Calculated elastic constant C13, elastic constant C33, volume per atom and elastic constant C11 for crystals that contain antimony

The elastic constant C13, elastic constant C33, volume per atom and elastic constant C11 of 12 crystals that contain antimony were calculated with MACE-MPA-0, using MACE, and are given in the table.

```
crystal	C13 (GPa)	C33 (GPa)	volume per atom (Å³)	C11 (GPa)
AlSbO4 (I-4)	14.2	31	19.5	43
GaFeSbAsO6 (R3)	25.7	115	13.7	181
ScCdSbS (R3m)	27.8	52	30.9	43
Al2Ga2Sb3As (R3m)	28.9	101	28.4	91
MgGa2Sb2 (R-3m)	29.0	61	27.1	67
Mg4InSb (R-3m)	29.3	58	26.4	59
Fe2SbAsO6 (R3m)	33.2	99	14.1	166
Sb2SeO2 (I4/mmm)	43.6	127	17.5	134
Al2SbP (P3m1)	47.6	132	24.9	108
CeTi2Ga2Sb (P4mm)	48.0	49	21.4	88
Y3Sb2S (P-3m1)	48.1	96	27.0	107
Al5InSbN5 (P3m1)	71.5	105	13.7	234
```

On the whole, elastic constant C11 runs against volume per atom: the larger the volume per atom, the lower the elastic constant C11, with exceptions. One exception: the volume per atom of Al2Ga2Sb3As is larger than that of AlSbO4, 28.4 Å³ against 19.5 Å³, yet its elastic constant C11, 91 GPa, is higher than 43 GPa. The 4 crystals that contain oxygen have a mean volume per atom of 16.2 Å³, the rest 25.0 Å³.